Computed degree of spin polarisation near the Fermi level, net spin moment per atom and density of states near the Fermi level of crystals that contain palladium

We calculated the degree of spin polarisation near the Fermi level, net spin moment per atom and density of states near the Fermi level of 8 crystals that contain palladium with vdW-DF in SIESTA, and the table collects the results. Before these calculations, the crystal structures had been relaxed with PBE.

| crystal | structure | degree of spin polarisation (%) | net moment per atom (μB) | DOS within 0.2 eV of the Fermi level (states/eV per atom) |
|---|---|---|---|---|
| NiPd | R-3m | 79.8 | 0.49 | 1.6 |
| Co4CuPd | P4/mmm | 79.5 | 1.30 | 1.5 |
| CoNi2Pd | P-6m2 | 72.2 | 0.83 | 1.3 |
| FePd | R-3m | 70.9 | 1.61 | 0.9 |
| FePd3 | Cu3Au type | 50.8 | 1.06 | 0.8 |
| FePd3 | I4/mmm | 50.2 | 1.00 | 0.7 |
| FePd3 | Fm-3m | 55.2 | 1.01 | 0.7 |
| FePd3 | Pmmn | 53.7 | 1.02 | 0.6 |

Knowing the net spin moment per atom of a crystal in this table says little about its degree of spin polarisation near the Fermi level. The net spin moment per atom ranges from 0.49 μB for NiPd to 1.61 μB for FePd.